For 8 crystals that contain aluminium, the density of states near the Fermi level and degree of spin polarisation near the Fermi level were computed at the PBE level with Quantum ESPRESSO. The results are collected in the table. The mean atomic mass given in the table is derived from the formula, not from the calculations.

<table>
<tr><th>crystal</th><th>structure</th><th>mean atomic mass (u)</th><th>DOS within 0.2 eV of the Fermi level (states/eV per atom)</th><th>degree of spin polarisation (%)</th></tr>
<tr><td>Mn2AlSb</td><td>P2_1</td><td>65</td><td>0.518</td><td>40</td></tr>
<tr><td>MnAlInNi</td><td>P4/mmm</td><td>64</td><td>0.584</td><td>0</td></tr>
<tr><td>Mn2Al4NiHg</td><td>Pmmm</td><td>60</td><td>0.482</td><td>2</td></tr>
<tr><td>La2AlRuO6</td><td>R-3</td><td>50</td><td>0.472</td><td>93</td></tr>
<tr><td>Al3CoAg</td><td>R3m</td><td>50</td><td>0.688</td><td>40</td></tr>
<tr><td>Ti2NbAl3Co2</td><td>Pmm2</td><td>48</td><td>0.876</td><td>13</td></tr>
<tr><td>TiAl2Co2</td><td>I4/mmm</td><td>44</td><td>0.870</td><td>21</td></tr>
<tr><td>TiAl2Ni</td><td>Heusler</td><td>40</td><td>0.981</td><td>21</td></tr>
</table>

The degree of spin polarisation near the Fermi level ranges from 0 % for MnAlInNi to 93 % for La2AlRuO6. The density of states near the Fermi level and the degree of spin polarisation near the Fermi level do not appear to be related in any clear way here.

It cannot be concluded from calculations of this kind that all of these crystals can be made. Some exist only on paper.